The distance to the site's neighbours and substitution energy of cadmium-doped crystals that contain selenium

For this exercise, the distance to the site's neighbours and substitution energy of 10 cadmium-doped crystals that contain selenium were calculated with PBEsol, using the unnamed code, and collected in the table below.

| crystal | crystal structure | defect | mean distance to neighbours (Å) | substitution energy (eV) |
|---|---|---|---|---|
| CuAgHgSiSe4 | I-4 | Cd-doped, cell of 32 atoms | 2.67 | -0.7 |
| GaInSe2 | – | Cd-doped, sheet, cell of 36 atoms | 2.60 | 1.1 |
| GaCuSe2 | I-42d | Cd-doped, cell of 40 atoms | 2.61 | 0.7 |
| ZnCu2SiSe4 | Pmn2_1 | Cd-doped, cell of 32 atoms | 2.62 | 0.2 |
| GaAgSe2 | I-42d | Cd-doped, cell of 40 atoms | 2.60 | 0.8 |
| MgSe | zinc blende | Cd-doped, cell of 54 atoms | 2.63 | 1.3 |
| In3AgP2Se2 | P-4m2 | Cd-doped, cell of 32 atoms | 2.53 | 0.6 |
| Zn3Hg2Se5 | R3m | Cd-doped, cell of 30 atoms | 2.63 | 0.1 |
| ZnInAsSe | R3m | Cd-doped, cell of 28 atoms | 2.66 | 0.0 |
| Cu3PSe4 | Pmn2_1 | Cd-doped, cell of 32 atoms | 2.63 | 0.1 |

Reading down the column, we found the highest substitution energy for Cd-doped MgSe (1.3 eV) and the lowest substitution energy for Cd-doped CuAgHgSiSe4 (-0.7 eV). On the whole, the substitution energy was lower where the distance to the site's neighbours was larger.

This did not hold for Cd-doped MgSe and Cd-doped In3AgP2Se2. Although the distance to the site's neighbours was larger for Cd-doped MgSe (2.63 Å) than for Cd-doped In3AgP2Se2 (2.53 Å), the substitution energy of Cd-doped MgSe (1.3 eV) was higher than that of Cd-doped In3AgP2Se2 (0.6 eV). For the 3 entries that contain gallium, the mean substitution energy came to 0.9 eV, whereas the other entries gave 0.2 eV.

The defects carried no charge. Their energies assumed that atoms were exchanged with the pure elements.